The table lists the effective electron mass and band gap of 16 crystals of four elements, calculated with TASK in VASP. The crystal structures had been relaxed beforehand with a different method, r2SCAN.

| crystal | structure | electron mass (mₑ) | band gap (eV) |
|---|---|---|---|
| Cd2SiGeAs4 | I-4 | 0.08 | 1.1 |
| MnInAsSe | R3m | 0.08 | 1.1 |
| ZnCdHgTe3 | Imm2 | 0.09 | 1.1 |
| AlGa3Sb3P | R3m | 0.17 | 0.8 |
| Al5Ga3Sb4As4 | Cm | 0.22 | 0.7 |
| Mg2AlAgTe4 | I-42m | 0.23 | 3.3 |
| GaBAsP | Pmm2 | 0.25 | 0.7 |
| ZrSnPb2O6 | P4/mmm | 0.33 | 3.7 |
| Sc2GaIn2N5 | R3m | 0.44 | 1.9 |
| AlGa2Ag3O6 | C2/m | 0.44 | 1.9 |
| ScAlGa2O6 | R3 | 0.45 | 5.5 |
| BaGaBO4 | Pnma | 0.49 | 5.8 |
| Sc2AlIn2N5 | R3m | 0.49 | 1.8 |
| BaCaW2S8 | I-4 | 1.17 | 1.9 |
| LaSc3Bi2O9 | Cm | 1.23 | 3.4 |
| Li4SiGeS6 | P1 | 1.57 | 3.6 |

Averaged over the 4 crystals that contain arsenic, the effective electron mass is 0.16 mₑ. The remaining crystals average 0.59 mₑ. In general, the band gap is larger where the effective electron mass is larger. BaCaW2S8 has a larger effective electron mass than ZrSnPb2O6, 1.17 mₑ against 0.33 mₑ. Its band gap is nevertheless smaller, 1.9 eV against 3.7 eV.